Calculated values of maximum shift of a host atom and density of states near the Fermi level for point defects in crystals that contain molybdenum

The following table gives the maximum shift of a host atom and density of states near the Fermi level for 18 point defects in crystals that contain molybdenum. These values come from PBEsol calculations carried out in the unnamed plane-wave code.

```
crystal     crystal structure                                                                 defect  max. shift of a host atom (Å)  DOS within 0.4 eV of the Fermi level (states/eV per atom)
MoSiGe                   I4mm                                       C interstitial, cell of 28 atoms                            0.2                                                       0.22
Zr3WMo2N6                  R3                       W-on-Mo antisite (site 2 of 2), cell of 36 atoms                            0.0                                                       0.26
Sr2AlMoO6               Fm-3m                                       O interstitial, cell of 41 atoms                            0.7                                                       0.28
AlMoB                    Cmcm                                           Mo vacancy, cell of 29 atoms                            0.2                                                       0.29
Ta2Mo2AsP3                 Cm                       As-on-P antisite (site 3 of 3), cell of 24 atoms                            0.1                                                       0.36
WMo7N8                   Pmm2                             Mo vacancy (site 5 of 5), cell of 31 atoms                            0.1                                                       0.38
CrMo3C2N2               P-6m2                                      N-on-C antisite, cell of 32 atoms                            0.0                                                       0.41
TiMoN2                   C2/m                    N vacancy (next to 4 Mo and 2 Ti), cell of 31 atoms                            0.1                                                       0.41
Ti2WMoSi4                Pmm2       W-on-Ti antisite (next to 4 Mo, 6 Si and 2 Ti), cell of 32 atoms                            0.0                                                       0.45
Ta2WMoC4                 Amm2               C vacancy (next to 2 Mo, 3 Ta and 1 W), cell of 23 atoms                            0.0                                                       0.47
Al2WMo5                 P-4m2                                    Mo-on-Al antisite, cell of 32 atoms                            0.0                                                       0.52
WMoC                 P2_12_12                     C vacancy (next to 4 Mo and 2 W), cell of 23 atoms                            0.1                                                       0.53
W4Mo3                  I4/mmm                     W vacancy (next to 4 Mo and 4 W), cell of 34 atoms                            0.0                                                       0.56
InMo6As                  Pm-3                                       O interstitial, cell of 33 atoms                            0.3                                                       0.57
WMo                      C2/m                     W vacancy (next to 2 Mo and 6 W), cell of 23 atoms                            0.0                                                       0.58
Mo                        bcc                                      Mo interstitial, cell of 33 atoms                            1.1                                                       0.68
Ta3WMo2                  Amm2              Ta vacancy (next to 4 Mo, 8 Ta and 2 W), cell of 23 atoms                            0.1                                                       0.76
ZrMo2                I4_1/amd  Zr vacancy, −0.8% biaxial strain in the (001) plane, cell of 23 atoms                            0.0                                                       0.86
```

The highest density of states near the Fermi level in the set belongs to the Zr vacancy in ZrMo2, at 0.86 states/eV per atom, while the C interstitial in MoSiGe has the lowest density of states near the Fermi level, at 0.22 states/eV per atom. No systematic trend connects the density of states near the Fermi level with the maximum shift of a host atom in the table.